**Ionisation energy, band gap and electron affinity in films with (001) faces that contain oxygen from calculations**

For 9 films with (001) faces that contain oxygen, the ionisation energy, band gap and electron affinity were calculated with HSE06@PBE. The calculations were done in GPAW. The table shows the results. Before these calculations, all structures were relaxed with PBE.

| crystal | crystal structure | film | ionisation energy (eV) | band gap (eV) | electron affinity (eV) |
|---|---|---|---|---|---|
| MgGeO3(001) | C2/c | 7.7 Å | 7.802 | 3.523 | 4.3 |
| LiInO2(001) | I4_1/amd | 7.1 Å | 6.560 | 2.314 | 4.2 |
| Al2O3(001) | C2/m | 11.0 Å | 7.918 | 4.522 | 3.4 |
| MgZnO2(001) | I4_1/amd | 8.6 Å | 5.964 | 2.948 | 3.0 |
| LuTaO4(001) | P2/c | 10.5 Å | 7.840 | 5.351 | 2.5 |
| HfO2(001) | P2_1/c | 5.2 Å | 8.326 | 6.072 | 2.3 |
| BaO2(001) | I4/mmm | 13.8 Å | 5.723 | 4.069 | 1.7 |
| CsClO4(001) | F-43m | 16.2 Å | 8.372 | 7.083 | 1.3 |
| Y2HfO5(001) | Cmcm | 10.9 Å | 5.626 | 4.534 | 1.1 |

In most cases, a larger electron affinity goes with a smaller band gap. One exception can be seen when LuTaO4(001) is compared with BaO2(001). LuTaO4(001) has the larger electron affinity, 2.5 eV against 1.7 eV. But its band gap is larger, 5.351 eV against 4.069 eV. HfO2(001) and Y2HfO5(001) are another exception. HfO2(001) has the larger electron affinity, with 2.3 eV against 1.1 eV. Still, its band gap of 6.072 eV is larger than the 4.534 eV of Y2HfO5(001). Among these crystals, the electron affinity is largest for MgGeO3(001), with 4.3 eV. It is smallest for Y2HfO5(001), with 1.1 eV.